Calculations with WC in GPAW 26.7.0 supplied the work function and density of states near the Fermi level shown here for 12 films that contain silicon. Geometries come from an earlier relaxation with PBEsol.

| crystal | crystal structure | film | work function (eV) | DOS within 0.2 eV of the Fermi level (states/eV per atom) |
|---|---|---|---|---|
| HfSi(100) | Pnma | 3.4 Å | 3.2 | 0.9 |
| HfTaNbSi6(001) | – | 13 Å, Hf at the surface | 3.5 | 0.6 |
| SrAl2Si2(11-20) | P-3m1 | 6.3 Å | 3.8 | 0.3 |
| TiSi2(100) | Fddd | 7.1 Å | 3.9 | 0.6 |
| TiSiGe(001) | C2/c | 10.8 Å | 4.0 | 0.7 |
| Ta2NbSi6(001) | C222 | 13.1 Å | 4.2 | 0.6 |
| VSi2(0001) | P6_222 | 4.2 Å | 4.4 | 0.8 |
| TaNbWSi6(001) | – | 13 Å, W at the surface | 4.6 | 0.5 |
| Fe2Si(001) | I4/mmm | 13.2 Å | 4.6 | 0.9 |
| Si3C(11-20) | R3m | 9.9 Å | 4.7 | 0.3 |
| FeSi2(110) | – | 8 Å, Fe at the surface | 4.8 | 0.7 |
| FeCoSi4(110) | – | 8 Å, Co at the surface | 4.9 | 0.8 |

In this set, knowing the work function of a crystal says little about its density of states near the Fermi level. Among all entries, FeCoSi4(110) shows the largest work function (4.9 eV) and HfSi(100) the smallest (3.2 eV). Averaged over the 3 crystals that contain iron, the work function is 4.8 eV. For the rest, it is 4.0 eV.